For 10 crystals that contain mercury, the table gives the density, transverse speed of sound and longitudinal speed of sound that VASP yields at the r2SCAN level.

```
crystal      structure  density (g/cm³)  transverse speed of sound (km/s)  longitudinal speed of sound (km/s)
Cd2HgTe3          P3m1            6.326                             1.488                                 3.1
HgAl2Se4        spinel            5.865                             2.171                                 4.3
CdHg2Se3        Cmc2_1            7.049                             1.386                                 3.1
Hg4TeSe3          P3m1            7.772                             1.288                                 2.9
GaInHgTe4          I-4            6.224                             1.585                                 2.8
Cd2HgSeS2         P3m1            5.870                             1.630                                 3.6
CaHg         CsCl type            7.506                             1.776                                 3.1
BaHg         CsCl type            7.814                             1.377                                 2.4
Cd2HgTeS2         P3m1            5.961                             1.555                                 3.4
GaAgHg2SeS3         Cm            6.370                             1.602                                 3.5
```

Crystals with a higher longitudinal speed of sound mostly have a higher transverse speed of sound as well. CdHg2Se3 and GaInHgTe4 run against this tendency: CdHg2Se3 has the higher longitudinal speed of sound of the two (3.1 km/s against 2.8 km/s), yet its transverse speed of sound, 1.386 km/s, is lower than that of GaInHgTe4, 1.585 km/s.